We take 16 crystals that contain iron and compare their longitudinal speed of sound and elastic constant C33, calculated with MACE-MPA-0 using MACE.

```
crystal               longitudinal speed of sound (km/s)  C33 (GPa)
Cr3Fe3Ni2N2 (P-4m2)                                6.980        418
Ti2FeRu (P4/mmm)                                   6.595        378
FeCoPt (P3m1)                                      4.737        298
FeRu (P4/nmm)                                      6.099        287
FeCo3Ni3Pd (P4mm)                                  5.827        275
Fe2Co6NiSi3 (I4/mmm)                               6.550        267
MnFe2Ni (P4/mmm)                                   5.803        263
FeNi2Ir3Si3 (P3m1)                                 4.806        251
FeCoPt (I4mm)                                      4.849        249
Fe5CoNiPt (P4/mmm)                                 5.011        225
Fe5NiRh4 (P4/m)                                    5.286        216
In2Fe3Mo3 (R-3m)                                   4.422        211
Fe9NiPd2 (P4/mmm)                                  5.500        198
FeAuPd6 (P4/mmm)                                   4.393        197
TiFe2Pd (P4mm)                                     5.187        196
FeCu3Sb2 (P4mm)                                    3.842        134
```

A higher longitudinal speed of sound usually comes with a higher elastic constant C33 here, with some exceptions. Take Fe9NiPd2 and FeCoPt (P3m1): the longitudinal speed of sound is higher for Fe9NiPd2 (5.500 km/s against 4.737 km/s), but the elastic constant C33 is lower (198 GPa against 298 GPa). Looking at longitudinal speed of sound, the range runs from 3.842 km/s for FeCu3Sb2 up to 6.980 km/s for Cr3Fe3Ni2N2.